Consider 6 point defects in crystals that contain titanium. For each of them, density of states near the Fermi level and maximum atomic spin moment were calculated with LAK, using VASP, and the results are collected in the table. Before these calculations, all structures were relaxed with a different method, PBEsol.

```json
[
  {"crystal": "Ti2NbMoN4", "crystal structure": "P3m1", "defect": "Nb-on-Ti antisite (site 1 of 2), cell of 32 atoms", "DOS within 0.4 eV of the Fermi level (states/eV per atom)": 0.401, "max. spin moment of an atom (μB)": 0.404},
  {"crystal": "HfTiV2O8", "crystal structure": "Pm", "defect": "12.5% Cl", "DOS within 0.4 eV of the Fermi level (states/eV per atom)": 0.119, "max. spin moment of an atom (μB)": 1.648},
  {"crystal": "NaTiBrN", "crystal structure": "R3m", "defect": "25% S", "DOS within 0.4 eV of the Fermi level (states/eV per atom)": 0.232, "max. spin moment of an atom (μB)": 0.693},
  {"crystal": "TiZnPd2", "crystal structure": "P4/mmm", "defect": "25% Mn", "DOS within 0.4 eV of the Fermi level (states/eV per atom)": 0.522, "max. spin moment of an atom (μB)": 4.161},
  {"crystal": "ZrTi3Cr2N6", "crystal structure": "P2/m", "defect": "16.7% C", "DOS within 0.4 eV of the Fermi level (states/eV per atom)": 0.307, "max. spin moment of an atom (μB)": 2.475},
  {"crystal": "Sr2TiRuO6", "crystal structure": "I4/m", "defect": "8.33% F", "DOS within 0.4 eV of the Fermi level (states/eV per atom)": 0.192, "max. spin moment of an atom (μB)": 1.319}
]
```

Plotted against each other, density of states near the Fermi level and maximum atomic spin moment would show no clear trend in this table. Reading down the column, TiZnPd2 with 25% Mn has the highest density of states near the Fermi level, 0.522 states/eV per atom, and HfTiV2O8 with 12.5% Cl the lowest, 0.119 states/eV per atom.